**Maximum shift of a host atom, maximum gap near the Fermi level and outward shift of the neighbours of zinc vacancies in crystals that contain tellurium**

Listed below are 8 zinc vacancies in crystals that contain tellurium together with their maximum shift of a host atom, maximum gap near the Fermi level and outward shift of the neighbours, each obtained from a PBEsol calculation in GPAW.

| crystal | crystal structure | defect | max. shift of a host atom (Å) | max. gap near the Fermi level (eV) | mean outward shift of neighbours (Å) |
|---|---|---|---|---|---|
| Zn2HgTe2Se | P3m1 | Zn vacancy (next to 3 Se and 1 Te), cell of 23 atoms | 0.226 | 0.55 | -0.066 |
| Zn2Cd2TeSe3 | P3m1 | Zn vacancy (next to 1 Se and 3 Te), cell of 31 atoms | 0.168 | 0.51 | -0.160 |
| ZnTe | zinc blende | Zn vacancy, cell of 31 atoms | 0.210 | 1.30 | -0.210 |
| Zn2TeSe | P3m1 | Zn vacancy (next to 1 Se and 3 Te), +3% biaxial strain in the (0001) plane, cell of 35 atoms | 0.173 | 0.45 | -0.166 |
| Zn6TeSeS4 | P3m1 | Zn vacancy (site 3 of 6), cell of 35 atoms | 0.191 | 0.92 | -0.169 |
| Zn7Te3Se2S2 | Cm | Zn vacancy (site 7 of 7), cell of 27 atoms | 0.351 | 0.85 | -0.241 |
| ZnCdTe2 | P-4m2 | Zn vacancy, cell of 31 atoms | 0.198 | 0.94 | -0.190 |
| ZnCdTeSe | P3m1 | Zn vacancy, cell of 35 atoms | 0.262 | 0.69 | -0.179 |

In terms of outward shift of the neighbours, the Zn vacancy in Zn2HgTe2Se (-0.066 Å) and the Zn vacancy in Zn7Te3Se2S2 (-0.241 Å) mark the two ends of the range. As a rule, though not without exceptions, the crystals with a larger maximum gap near the Fermi level are those with a smaller outward shift of the neighbours. One departure from the trend involves the Zn vacancy in Zn2HgTe2Se and the Zn vacancy in Zn2TeSe. The maximum gap near the Fermi level is 0.55 eV for the Zn vacancy in Zn2HgTe2Se and 0.45 eV for the Zn vacancy in Zn2TeSe, whereas the outward shift of the neighbours is -0.066 Å and -0.166 Å respectively, so the outward shift of the neighbours of the Zn vacancy in Zn2HgTe2Se is larger despite its larger maximum gap near the Fermi level.